# Table of calculated volume per atom and minimum direct gap: crystals of space group P2_1

Using Quantum ESPRESSO 7.5 with PBEsol, we calculated the volume per atom and minimum direct gap of 12 crystals of space group P2_1. The table summarizes the values.

\begin{tabular}{lrr}
\hline
crystal & volume per atom (Å³) & minimum direct gap (eV) \\
\hline
Ru2SiGe & 13.5 & 0.28 \\
FePdAs2Se2 & 16.7 & 0.53 \\
ScTaO4 & 10.8 & 3.19 \\
HfNbNO3 & 11.1 & 2.60 \\
ZrSiO4 & 10.0 & 2.39 \\
SiO2 & 15.3 & 5.63 \\
AlInBN3 & 9.9 & 2.52 \\
YTaO4 & 11.7 & 3.32 \\
TiSiO4 & 17.5 & 3.74 \\
Al2GaInSbAs3 & 25.5 & 0.59 \\
YAlInN3 & 14.1 & 2.19 \\
AlPO4 & 15.8 & 5.57 \\
\hline
\end{tabular}

Knowing the volume per atom of a crystal in this table says little about its minimum direct gap. Of the crystals in the table, Al2GaInSbAs3 has the largest volume per atom, at 25.5 Å³, and AlInBN3 has the smallest, at 9.9 Å³.